### Computed formation energies for crystals that contain gallium

For 16 crystals that contain gallium, we calculated formation energies with MACE-MPA-0 in MACE 0.3.16. The results are in the table. The mean atomic mass was not computed. It is taken from each formula.

| crystal | structure | mean atomic mass (u) | formation energy (eV/atom) |
|---|---|---|---|
| SrCaNbGaO6 | I-4 | 38.63 | -2.79 |
| AlGaO3 | C2/m | 28.94 | -2.57 |
| Li3Al2GaO6 | Cm | 20.04 | -2.40 |
| ZnAl3GaCdO8 | P-1 | 32.60 | -2.32 |
| Zn3GaInO6 | R3m | 43.33 | -1.71 |
| Y3Ga2N5 | R-3m | 47.62 | -0.93 |
| AlGaIn2S5O | Cm | 50.26 | -0.83 |
| Al2GaAsN2 | Imm2 | 37.77 | -0.73 |
| AlGaAsP | Cm | 50.65 | -0.47 |
| Al2Ga3As5 | R3m | 63.77 | -0.41 |
| Ga3AlAs4 | Amm2 | 66.98 | -0.39 |
| Al2Ga3InAs6 | P3m1 | 68.96 | -0.36 |
| Ga2SbP | Pm | 73.05 | -0.25 |
| GaAuTe2 | P3m1 | 130.47 | -0.21 |
| Mn3GaFe3Si | R3m | 53.77 | -0.19 |
| AlGaBi2 | P3m1 | 128.67 | 0.04 |

Across the table, the formation energy ranges from -2.79 eV/atom for SrCaNbGaO6 to 0.04 eV/atom for AlGaBi2. In most cases, the crystal with the higher mean atomic mass also has the higher formation energy. Not all crystals follow this. Al2Ga3InAs6 has a higher mean atomic mass than Mn3GaFe3Si, 68.96 u against 53.77 u. Its formation energy, -0.36 eV/atom, is still lower than the -0.19 eV/atom of Mn3GaFe3Si. Crystals that contain oxygen (6 of them) average -2.10 eV/atom in formation energy, the rest -0.39 eV/atom.